For 7 crystals that contain bromine, the table gives the minimum optical phonon frequency and density. These are calculated values, obtained with PET-MAD-S 1.6 in UPET.

| crystal | structure | min. optical phonon at Γ (cm⁻¹) | density (g/cm³) |
|---|---|---|---|
| Na2BrN | P-6m2 | 39 | 2.734 |
| KHBr2 | I4/mcm | 39 | 2.995 |
| NaSr2CBr | P4mm | 46 | 3.255 |
| NaCuBr2 | P4/mmm | -83 | 4.628 |
| CsTlIBr | P4/mmm | -42 | 4.726 |
| Mg2MoBrN2 | P-6m2 | -57 | 5.130 |
| Au4Br3N3 | C2 | -129 | 8.688 |

The density ranges from 2.734 g/cm³ for Na2BrN up to 8.688 g/cm³ for Au4Br3N3. The density and the minimum optical phonon frequency tend to move in opposite directions: crystals with a higher density usually have a lower minimum optical phonon frequency. NaSr2CBr and Na2BrN go against the tendency. Although the density of NaSr2CBr is higher (3.255 g/cm³ versus 2.734 g/cm³), its minimum optical phonon frequency is higher than that of Na2BrN (46 cm⁻¹ versus 39 cm⁻¹). If we take the 3 crystals that contain sodium, their density averages 3.539 g/cm³. For the rest of the table the average is 5.385 g/cm³. A negative phonon frequency in a table like this one is the usual way of writing an imaginary frequency. Such a frequency indicates that the structure is unstable in the form in which it was computed.